**Mean nearest-neighbour distance, maximum zone-centre phonon frequency without LO shift, formation energy and basal-plane thermal expansion coefficient at 300 K of crystals of two elements**

None of the values below were measured. The mean nearest-neighbour distance, maximum zone-centre phonon frequency without LO shift, formation energy and basal-plane thermal expansion coefficient at 300 K of these 6 crystals of two elements were calculated with PBEsol in Quantum ESPRESSO 7.5.

```
crystal	mean nearest-neighbour distance (Å)	max. phonon at Γ, no LO shift (cm⁻¹)	formation energy (eV/atom)	basal-plane thermal expansion coefficient at 300 K (×10⁻⁶/K)
AlH3 (R-3c)	1.7249	1934	-0.0329	12
AlAg (WC type)	2.7521	266	-0.0783	21
PdS (P4_2/mmc)	2.3137	416	-0.4026	2
V2C (CdI2 type)	2.0040	704	-0.5356	6
MoP (WC type)	2.4368	413	-0.7654	5
NbN (WC type)	2.2154	548	-1.3698	4
```

AlH3 tops the list for maximum zone-centre phonon frequency without LO shift with 1934 cm⁻¹, while AlAg comes last with 266 cm⁻¹. Put the crystals in order of maximum zone-centre phonon frequency without LO shift, and they turn out to be in reverse order of mean nearest-neighbour distance, all of them.